Entropy at 298 K and lattice parameter c for a set of crystals of space group R-3m that contain boron

This table holds the entropy at 298 K and lattice parameter c of 11 crystals of space group R-3m that contain boron. All values were computed in VASP at the PBEsol level.

```
crystal  entropy at 298 K (J/(K·mol of atoms))    c (Å)
ZrV2B6                                    11.6   9.6114
NbMo2B6                                   15.0   9.8064
TiAl2B6                                   11.5   9.8434
TaNb2B6                                   14.0   9.8717
ZrHf2B6                                   13.1  10.4116
Mg2HfB6                                   12.8  10.4176
Sc2ZrB6                                   11.2  10.4947
Lu2ZrB6                                   14.9  10.8078
Lu2YB6                                    16.2  11.1399
Y2MgB6                                    14.5  11.3459
B                                          5.3  12.5056
```

The entropy at 298 K is highest for Lu2YB6 (16.2 J/(K·mol of atoms)) and lowest for B (5.3 J/(K·mol of atoms)). In this table the entropy at 298 K and the lattice parameter c show no clear relation.